### Calculated band gaps for crystals that contain magnesium

We calculated the band gaps of 14 crystals that contain magnesium with r2SCAN+rVV10, using VASP. The table collects the results. All structures were first relaxed with r2SCAN. The calculations here then started from them. Unlike the other columns, the mean atomic mass is taken from the formula alone.

```
crystal      structure  band gap (eV)  mean atomic mass (u)
MgSiO3             R3c            6.4                    20
CaMgO2            Pmmn            5.0                    24
Mg2ZnCoF8          P-1            1.9                    27
MgS          NiAs type            4.0                    28
MgZn3O4         Cmc2_1            1.8                    36
MgZnCdO3            Cm            1.2                    42
MgCdSn2O6           R3            2.4                    47
MgZnSeS           P3m1            2.3                    50
MgSiAs2          I-42d            1.5                    51
MgGaNi2        Heusler            0.0                    53
MgHgO2            Pmmn            0.0                    64
Mg2Zn2CdTe5      I-4m2            1.8                    93
YMgAu            P-62m            0.0                   103
MgPt             P2_13            0.0                   110
```

Crystals with a higher mean atomic mass mostly have a smaller band gap. MgZnSeS and MgZn3O4 go against this. MgZnSeS has the higher mean atomic mass, 50 u to 36 u, while its band gap of 2.3 eV is larger than the 1.8 eV of MgZn3O4.